Point defects in crystals that contain sulfur: maximum atomic spin moment and defect formation energy

Listed here are 11 point defects in crystals that contain sulfur together with their maximum atomic spin moment and defect formation energy, each obtained from an r2SCAN calculation in VASP 6.6.1.

| crystal | crystal structure | defect | max. spin moment of an atom (μB) | defect formation energy (eV) |
|---|---|---|---|---|
| MnS | R-3m | S vacancy, cell of 27 atoms | 4.4 | 1.8 |
| Cr2FeS4 | spinel | Cr vacancy, cell of 27 atoms | 3.6 | 3.3 |
| CrCuS2 | R3m | S-on-Cu antisite, cell of 28 atoms | 3.1 | 2.2 |
| CrAl3Cd2S8 | R-3m | N interstitial, cell of 29 atoms | 3.0 | 2.7 |
| Mg2BeSeS2 | P3m1 | Be vacancy, cell of 23 atoms | 0.4 | 4.0 |
| MgS | P3m1 | Mg vacancy (site 6 of 8), cell of 63 atoms | 0.4 | 6.3 |
| MgAl2S4 | spinel | Mg vacancy, cell of 27 atoms | 0.3 | 5.6 |
| MgCd5S6 | P3m1 | Cd vacancy (site 3 of 5), cell of 47 atoms | 0.3 | 4.5 |
| ThRbCuS3 | Cmcm | H interstitial, cell of 37 atoms | 0.2 | 1.9 |
| La3SO3 | R-3 | Cu interstitial, cell of 29 atoms | 0.1 | 0.8 |
| ZnHg2TeS2 | Imm2 | Te-on-Zn antisite, cell of 30 atoms | 0.0 | 3.2 |

In this table, the maximum atomic spin moment and the defect formation energy show no clear relation to each other. At 6.3 eV, the defect formation energy of the Mg vacancy in MgS is the highest listed here. The lowest value, 0.8 eV, is that of the Cu interstitial in La3SO3. The 4 crystals that contain magnesium have a mean defect formation energy of 5.1 eV, and the others one of 2.3 eV. Each defect is taken as neutral, and its energy is computed for atoms exchanged with the pure elements.